Elastic constant C13, lattice parameter a and Young's modulus of crystals of space group P-6 that contain nitrogen

This page collects 9 crystals of space group P-6 that contain nitrogen together with their elastic constant C13, lattice parameter a and Young's modulus, which we calculated with PBE using the unnamed code.

| crystal | C13 (GPa) | a (Å) | Young's modulus (GPa) |
|---|---|---|---|
| Si3Ge3N8 | 92 | 7.8909 | 251.6 |
| Ti3Si3N8 | 110 | 8.0803 | 157.2 |
| Ge3Sn3N8 | 41 | 8.5155 | 132.9 |
| Hf3Si3N8 | 95 | 8.3705 | 120.8 |
| Hf3Ge3N8 | 87 | 8.5952 | 105.6 |
| Zr3Si3N8 | 82 | 8.4054 | 102.9 |
| Ti3Sn3N8 | 87 | 8.6397 | 86.5 |
| Hf3Sn3N8 | 85 | 8.9333 | 69.8 |
| Zr3Sn3N8 | 77 | 8.9629 | 49.4 |

Looking at the Young's modulus, the values span from 49.4 GPa for Zr3Sn3N8 to 251.6 GPa for Si3Ge3N8. As a rule of thumb for this table, a higher Young's modulus goes along with a smaller lattice parameter a, though not in every case.

Ge3Sn3N8 and Hf3Si3N8 break the pattern: Ge3Sn3N8 has the higher Young's modulus of the two (132.9 GPa versus 120.8 GPa), and still its lattice parameter a (8.5155 Å) is larger than that of Hf3Si3N8 (8.3705 Å). The series Hf3Si3N8 120.8 GPa, Hf3Ge3N8 105.6 GPa, Hf3Sn3N8 69.8 GPa replaces one element by the next heavier one in its group, and the Young's modulus decreases each time.